Data: electron affinity, minimum direct gap and ionisation energy of 13 films with (100) faces, each value calculated in VASP with LAK. The crystal structures had been relaxed with PBE beforehand.

| crystal | crystal structure | film | electron affinity (eV) | minimum direct gap (eV) | ionisation energy (eV) |
|---|---|---|---|---|---|
| Y2Si3N4O3(100) | P-42_1m | 7.6 Å | 2.70 | 1.85 | 4.5 |
| Ga2In3As5(100) | I-4m2 | 6.4 Å | 4.40 | 1.11 | 5.1 |
| Cd4HgS5(100) | I-4m2 | 8.4 Å | 4.42 | 1.82 | 6.2 |
| AlB2N3(100) | Imm2 | 5.5 Å | 2.84 | 3.41 | 6.0 |
| In3AsP2(100) | I-4m2 | 8.5 Å | 3.88 | 1.55 | 5.4 |
| TiSnPb2O6(100) | I4/m | 8.5 Å | 3.99 | 2.36 | 6.1 |
| SiO2(100) | P4_12_12 | 10.2 Å | 4.83 | 2.63 | 7.5 |
| YTeF(100) | P4/nmm | 12.2 Å | 3.47 | 1.34 | 4.8 |
| MgSiO3(100) | C2/m | 12.6 Å | 2.82 | 5.46 | 8.1 |
| CaPbO2(100) | Pmma | 9.8 Å | 1.80 | 1.75 | 3.5 |
| BaSeO4(100) | Pnma | 9.2 Å | 1.85 | 4.35 | 6.2 |
| MgPbO2(100) | P4/nmm | 9.6 Å | 3.60 | 1.55 | 5.1 |
| ZnSb(100) | Pbca | 9.4 Å | 3.83 | 1.24 | 5.0 |

- The ionisation energy and the minimum direct gap tend to rise together.
- Ga2In3As5(100) and CaPbO2(100) run against this tendency. Ga2In3As5(100) has the higher ionisation energy, 5.1 eV against 3.5 eV, but its minimum direct gap, 1.11 eV, is smaller than the 1.75 eV of CaPbO2(100).
- In the table, MgSiO3(100) has the largest minimum direct gap, at 5.46 eV, and Ga2In3As5(100) has the smallest minimum direct gap, at 1.11 eV.